Calculated electron affinity, band gap and ionisation energy for sheets that contain bromine

The table below lists the electron affinity, band gap and ionisation energy of 10 sheets that contain bromine, calculated with r2SCAN in VASP 6.6.1. These values were computed on structures that had already been relaxed with PBE.

```json
[
  {"crystal": "CoSBr", "electron affinity (eV)": 5.9, "band gap (eV)": 0.20, "ionisation energy (eV)": 6.08},
  {"crystal": "TiBrN", "electron affinity (eV)": 5.7, "band gap (eV)": 0.91, "ionisation energy (eV)": 6.64},
  {"crystal": "SnBrN", "electron affinity (eV)": 4.9, "band gap (eV)": 1.71, "ionisation energy (eV)": 6.58},
  {"crystal": "GeBrN", "electron affinity (eV)": 4.9, "band gap (eV)": 1.87, "ionisation energy (eV)": 6.75},
  {"crystal": "ZrBrN", "electron affinity (eV)": 4.6, "band gap (eV)": 2.21, "ionisation energy (eV)": 6.78},
  {"crystal": "ZnSnBr6", "electron affinity (eV)": 5.2, "band gap (eV)": 2.37, "ionisation energy (eV)": 7.55},
  {"crystal": "MgSnBr6", "electron affinity (eV)": 5.2, "band gap (eV)": 2.46, "ionisation energy (eV)": 7.70},
  {"crystal": "HfBrN", "electron affinity (eV)": 3.9, "band gap (eV)": 2.53, "ionisation energy (eV)": 6.46},
  {"crystal": "PbBr2", "electron affinity (eV)": 4.2, "band gap (eV)": 3.17, "ionisation energy (eV)": 7.35},
  {"crystal": "PbBrCl", "electron affinity (eV)": 4.2, "band gap (eV)": 3.31, "ionisation energy (eV)": 7.48}
]
```

- The band gap ranges from 0.20 eV for CoSBr to 3.31 eV for PbBrCl.
- As a rule, a larger electron affinity goes with a smaller band gap in this table, with some exceptions.
- This does not hold for ZnSnBr6 and SnBrN. Although ZnSnBr6 has a larger electron affinity, 5.2 eV against 4.9 eV, its band gap of 2.37 eV is larger than the 1.71 eV of SnBrN.